For 16 crystals that contain oxygen, we calculated the band gap, mean nearest-neighbour distance and maximum zone-centre phonon frequency without LO shift with PBE+D4, using CP2K 2026.2. The results are collected in the table. Unlike the other columns, the mean atomic mass comes straight from the formula and not from the calculations.

| crystal | band gap (eV) | mean nearest-neighbour distance (Å) | max. phonon at Γ, no LO shift (cm⁻¹) | mean atomic mass (u) |
|---|---|---|---|---|
| SiO2 (P3_221) | 6.33 | 1.6249 | 1103.92 | 20 |
| LuGaO3 (Cm) | 2.49 | 1.8984 | 734.54 | 59 |
| HgAs2O6 (P-31m) | 0.56 | 1.9284 | 691.10 | 50 |
| CuO (P4_2/mmc) | 0.00 | 1.9533 | 535.62 | 40 |
| ZnO (P4_2/mnm) | 0.77 | 1.9570 | 562.83 | 41 |
| Zn3CdO4 (Amm2) | 0.37 | 2.0005 | 567.23 | 47 |
| BiSbO4 (P2_1/c) | 1.26 | 2.0321 | 705.12 | 66 |
| ZnCdO2 (R3m) | 0.00 | 2.0352 | 532.32 | 52 |
| SbO2 (C2/c) | 1.88 | 2.0511 | 695.00 | 51 |
| InAgO2 (R-3m) | 0.17 | 2.1198 | 590.09 | 64 |
| CaCuSeO (Pmmm) | 0.00 | 2.2946 | 393.03 | 50 |
| CaCuTeO (Pmmm) | 0.00 | 2.3827 | 382.90 | 62 |
| BaInIO2 (Cmcm) | 2.19 | 2.4873 | 527.13 | 82 |
| KBiO2 (R-3m) | 0.90 | 2.5350 | 394.83 | 70 |
| BaBiIO2 (Cmcm) | 2.87 | 2.6102 | 505.09 | 101 |
| Ca4Sb2O (I4/mmm) | 0.89 | 2.6776 | 337.87 | 60 |

The maximum zone-centre phonon frequency without LO shift ranges from 337.87 cm⁻¹ for Ca4Sb2O to 1103.92 cm⁻¹ for SiO2. In most cases, the crystals whose mean nearest-neighbour distance is larger are those whose maximum zone-centre phonon frequency without LO shift is lower.

One exception is SbO2, whose mean nearest-neighbour distance of 2.0511 Å is larger than the 1.9533 Å of CuO, whilst its maximum zone-centre phonon frequency without LO shift, 695.00 cm⁻¹, is higher than 535.62 cm⁻¹. On average, the maximum zone-centre phonon frequency without LO shift is 371.27 cm⁻¹ for the 3 crystals that contain calcium. For the remaining crystals it is 626.52 cm⁻¹. With PBE+D4, calculated band gaps tend to come out smaller than the measured values.